Calculated density of states near the Fermi level and distance to the site's neighbours for point defects in crystals that contain antimony

We calculated the density of states near the Fermi level and distance to the site's neighbours of 12 point defects in crystals that contain antimony with PBEsol, using VASP, and list them in the table.

```
crystal	crystal structure	defect	DOS within 0.4 eV of the Fermi level (states/eV per atom)	mean distance to neighbours (Å)
Sb	R-3m	Bi-doped, cell of 32 atoms	0.3	3.15
Nb3Sb	Pm-3n	Zr-doped, cell of 32 atoms	0.8	3.07
LaAgSb2	P4/nmm	6.25% Bi	0.3	2.92
Ag3Sb	Pmmn	25% Si, +2% biaxial strain in the (010) plane	0.3	2.92
NaZnSb	P4/nmm	Ag-doped, cell of 24 atoms	0.2	2.82
PdSb	NiAs type	Cd-doped, cell of 32 atoms	0.5	2.79
LiMgSb	half-Heusler	Bi-doped, cell of 24 atoms	0.2	2.77
Ga3SbAsP	P3m1	Te-doped, cell of 24 atoms	0.2	2.69
Ga2SbAs	R3m	Se-doped, cell of 28 atoms	0.1	2.61
AlInSbP	R3m	25% Ge	0.1	2.55
AlGaSbP	R3m	25% Ge	0.1	2.44
InBSbN	P3m1	Si-doped, cell of 36 atoms	0.2	1.76
```

The density of states near the Fermi level and the distance to the site's neighbours largely go together: a higher density of states near the Fermi level usually comes with a larger distance to the site's neighbours. Not every pair fits, however. Compared with Se-doped Ga2SbAs, Si-doped InBSbN has the higher density of states near the Fermi level, 0.2 states/eV per atom against 0.1 states/eV per atom, and still its distance to the site's neighbours of 1.76 Å is smaller than the 2.61 Å of Se-doped Ga2SbAs. Of the crystals in the table, Bi-doped Sb has the largest distance to the site's neighbours, at 3.15 Å, while Si-doped InBSbN has the smallest, at 1.76 Å.